This table holds calculated density of states near the Fermi level and maximum atomic spin moment for 9 point defects in crystals that contain vanadium. I ran the calculations in the unnamed plane-wave code at the PBE level.

\begin{tabular}{lrrrr}
\hline
crystal & crystal structure & defect & DOS within 0.4 eV of the Fermi level (states/eV per atom) & max. spin moment of an atom (μB) \\
\hline
NbVN2 & Pmm2 & N vacancy (next to 2 Nb and 4 V), cell of 31 atoms & 0.3 & 0.171 \\
VNi3 & I4/mmm & Ni-on-V antisite, cell of 36 atoms & 1.0 & 0.350 \\
V2CoNiSi2 & P-4m2 & Si-on-Ni antisite, cell of 24 atoms & 0.8 & 0.463 \\
Ta2NbVN4 & Cm & Ta vacancy (site 1 of 2), cell of 23 atoms & 0.3 & 0.729 \\
VO2 & P4\_2/mnm & W-doped, cell of 24 atoms & 0.5 & 1.062 \\
V3Al3C4O4 & Pm & 12.5\% F & 0.3 & 1.121 \\
TiVW2O8 & Immm & V-on-W antisite, cell of 36 atoms & 0.4 & 1.503 \\
VPt3 & Cu3Au type & Ta-doped, cell of 32 atoms & 1.0 & 1.576 \\
V2AlO4 & I4\_1/amd & V vacancy, cell of 27 atoms & 0.5 & 1.590 \\
\hline
\end{tabular}

The density of states near the Fermi level and the maximum atomic spin moment do not appear to be related in any clear way here. In this table the largest maximum atomic spin moment belongs to the V vacancy in V2AlO4, with 1.590 μB, and the smallest maximum atomic spin moment to the N vacancy in NbVN2, with 0.171 μB.